### The formation energy, mean nearest-neighbour distance and density of crystals that contain silicon from calculations

We use Quantum ESPRESSO with LDA to calculate the formation energy, mean nearest-neighbour distance and density of 9 crystals that contain silicon. The table shows the results. The column for mean atomic mass needs no calculation, since the formula alone determines it.

| crystal | formation energy (eV/atom) | mean nearest-neighbour distance (Å) | mean atomic mass (u) | density (g/cm³) |
|---|---|---|---|---|
| GaSi (NiAs type) | 0.2989 | 2.589 | 48.9 | 4.717 |
| W3Si4Ge2 (Cm) | −0.2804 | 2.588 | 89.9 | 10.961 |
| Ti2Pt2SiGe (P-4m2) | −0.9596 | 2.519 | 97.8 | 9.810 |
| Ni3Si (Cu3Au type) | −0.5348 | 2.424 | 51.0 | 8.411 |
| CoPtRu2Si8 (P2/m) | −0.4461 | 2.336 | 56.7 | 6.630 |
| ZrSiC2 (R3m) | 0.0371 | 1.957 | 35.8 | 4.621 |
| SnSiO4 (Cmmm) | −2.4369 | 1.823 | 35.1 | 6.011 |
| MgSiO3 (R-3) | −3.1574 | 1.801 | 20.1 | 3.882 |
| Si2SnO6 (C222) | −2.5707 | 1.641 | 30.1 | 3.159 |

Crystals with a larger mean nearest-neighbour distance tend to have a higher mean atomic mass as well. Compared with Ti2Pt2SiGe, GaSi goes against the trend. It has a larger mean nearest-neighbour distance, 2.589 Å instead of 2.519 Å, and still its mean atomic mass of 48.9 u is lower than the 97.8 u of Ti2Pt2SiGe. GaSi and W3Si4Ge2 have nearly the same mean nearest-neighbour distance (2.589 Å and 2.588 Å), but their mean atomic masses differ clearly (48.9 u and 89.9 u). The mean nearest-neighbour distance ranges from 1.641 Å for Si2SnO6 up to 2.589 Å for GaSi.